Listed below are the change in volume per atom and maximum gap near the Fermi level of 11 point defects in crystals that contain zinc. All values were calculated with PBEsol in the unnamed plane-wave code.

| crystal | crystal structure | defect | change in volume (%) | max. gap near the Fermi level (eV) |
|---|---|---|---|---|
| TiZnO3 | R-3 | Cd-doped, cell of 40 atoms | 1.81 | 3.070 |
| Mg3ZnO4 | Pm-3m | 8.33% Bi | 7.72 | 1.960 |
| Zn3Al2Se6 | R3 | Sc-doped, cell of 44 atoms | 0.48 | 1.752 |
| ZnS | zinc blende | 6.25% Au | 0.72 | 1.643 |
| Zn4BeTe2Se3 | Imm2 | Li-doped, cell of 30 atoms | -0.38 | 1.167 |
| ZnSe | wurtzite | 5.56% As | -0.14 | 1.140 |
| ZnGeO3 | R3c | S-doped, cell of 40 atoms | 3.59 | 1.075 |
| MgZn5O6 | Cm | Ga-doped, cell of 36 atoms | 0.69 | 0.972 |
| MgZn4Se4S | R3m | B-doped, cell of 30 atoms | -1.77 | 0.931 |
| Zn2TeSe | P3m1 | P-doped, cell of 36 atoms | -2.33 | 0.564 |
| Zn4Cd8Te4Se5S3 | P1 | 12.5% Au | -1.32 | 0.259 |

In the table, the largest maximum gap near the Fermi level belongs to Cd-doped TiZnO3 (3.070 eV) and the smallest maximum gap near the Fermi level to Zn4Cd8Te4Se5S3 with 12.5% Au (0.259 eV). A larger change in volume per atom mostly goes with a larger maximum gap near the Fermi level.

Against this tendency, S-doped ZnGeO3 has a larger change in volume per atom than Sc-doped Zn3Al2Se6 (3.59 % and 0.48 %) and still a smaller maximum gap near the Fermi level (1.075 eV and 1.752 eV). For the 3 crystals that contain tellurium, the mean maximum gap near the Fermi level is 0.663 eV, compared with 1.568 eV for the rest.